Calculated elastic constant C11, elastic constant C12, density of states near the Fermi level and elastic constant C44 of crystals that contain sulfur

For 6 crystals that contain sulfur, the table gives the elastic constant C11, elastic constant C12, density of states near the Fermi level and elastic constant C44 as calculated with PBEsol in VASP.

| crystal | structure | C11 (GPa) | C12 (GPa) | DOS within 0.2 eV of the Fermi level (states/eV per atom) | C44 (GPa) |
|---|---|---|---|---|---|
| Bi4S3 | R-3m | 80.9 | 39.9 | 0.171 | 28.11 |
| TiS | WC type | 249.0 | 87.3 | 0.189 | 160.37 |
| HgS | rock salt | 106.5 | 70.3 | 0.456 | 24.28 |
| Li3CrS4 | P-43m | 31.3 | 3.1 | 0.458 | 2.25 |
| InS | rock salt | 85.3 | 59.5 | 0.484 | 16.13 |
| Cu2TeS | I-42d | 83.0 | 77.0 | 0.652 | 13.76 |

The table shows a tendency for elastic constant C44 to fall where density of states near the Fermi level rises. One departure is seen for TiS, whose density of states near the Fermi level of 0.189 states/eV per atom is higher than the 0.171 states/eV per atom of Bi4S3, while its elastic constant C44 of 160.37 GPa is higher than the 28.11 GPa of Bi4S3.